## On the mean nearest-neighbour distance and lattice parameter c of crystals of the CdI2 type

Calculations with MACE-MPA-0+D3(BJ) in MACE 0.3.16 gave the mean nearest-neighbour distance and lattice parameter c of 11 crystals of the CdI2 type, which are collected in the table below. The mean atomic mass was determined from the chemical formula and not from the calculations.

```
crystal	mean nearest-neighbour distance (Å)	c (Å)	mean atomic mass (u)
MgI2	2.92	6.8488	92.7
BaI2	3.45	6.5907	130.4
SiS2	2.30	5.9061	30.7
SiSe2	2.46	5.9982	62.0
BeCl2	2.25	6.0301	26.6
SnS2	2.57	5.7543	60.9
ZrSe2	2.69	6.1212	83.1
MgCl2	2.50	5.8516	31.7
SnSe2	2.72	6.1345	92.2
HfSe2	2.67	6.0144	112.1
ZrS2	2.56	5.8029	51.8
```

The table showed a tendency for the mean nearest-neighbour distance to be larger in crystals where the mean atomic mass was higher. Compared with ZrS2, SiSe2 had a higher mean atomic mass, 62.0 u against 51.8 u, and yet a smaller mean nearest-neighbour distance, 2.46 Å against 2.56 Å, contrary to the tendency.

In the comparison of HfSe2 with SnSe2, the tendency did not hold either. HfSe2 reached the higher mean atomic mass of the two (112.1 u versus 92.2 u), yet its mean nearest-neighbour distance (2.67 Å) was smaller than that of SnSe2 (2.72 Å). No crystal in the table exceeded BaI2 in mean nearest-neighbour distance (3.45 Å), and none fell below BeCl2 (2.25 Å).